**Table of maximum gap near the Fermi level and outward shift of the neighbours for point defects in crystals that contain tin**

This table contains 16 point defects in crystals that contain tin. Their maximum gap near the Fermi level and outward shift of the neighbours were not taken from experiment but calculated with PBE in CP2K.

```
crystal	crystal structure	defect	max. gap near the Fermi level (eV)	mean outward shift of neighbours (Å)
Hf2SiSnO8	I-4m2	Hf vacancy (8-fold site), cell of 23 atoms	2.39	0.285
Hf2Sn2SeS7	Cm	S vacancy (site 3 of 5), cell of 23 atoms	0.39	0.226
Si2Ge3SnN8	Imm2	Sn-on-Si antisite, cell of 28 atoms	1.70	0.180
Si5Sn3	P-43m	Sn-on-Si antisite (next to 1 Si and 3 Sn), cell of 32 atoms	0.33	0.165
CdSnF6	R-3	Sn-on-Cd antisite, cell of 32 atoms	2.41	0.112
SnSeS	Imma	S-on-Se antisite, cell of 24 atoms	0.44	-0.012
GeSnO4	Pnc2	O vacancy (next to 2 Ge and 1 Sn), cell of 23 atoms	1.08	-0.019
SnO2	P4_2/mnm	O vacancy, cell of 23 atoms	0.77	-0.033
SnSb2Te2S2	–	S-on-Te antisite (next to 3 Sb), sheet, cell of 28 atoms	0.38	-0.036
Si7Ge8Sn	Pm	Si-on-Ge antisite (site 7 of 8), cell of 32 atoms	0.29	-0.039
Sc4SnO8	C2/m	O vacancy (next to 1 Sc and 2 Sn), cell of 25 atoms	1.81	-0.056
SiSn3O8	Cmmm	O vacancy (next to 3 Sn), cell of 23 atoms	1.26	-0.096
HfSiSn2O8	Cmm2	O vacancy (site 1 of 4), cell of 23 atoms	1.61	-0.100
Si5Ge4Sn3	P3m1	Ge-on-Sn antisite (site 3 of 3), cell of 36 atoms	0.23	-0.140
SiGeSn2O8	Immm	Si-on-Sn antisite, cell of 24 atoms	0.60	-0.166
SnSiO4	C222_1	Si-on-Sn antisite, cell of 24 atoms	3.16	-0.332
```

At the upper end of the range of outward shift of the neighbours lies the Hf vacancy in Hf2SiSnO8 with 0.285 Å. At the lower end lies the Si-on-Sn antisite in SnSiO4 with -0.332 Å. In this table, the maximum gap near the Fermi level does not follow the outward shift of the neighbours in any clear way. Averaged over the 3 crystals that contain hafnium, the outward shift of the neighbours is 0.137 Å. For the other crystals the average is -0.036 Å.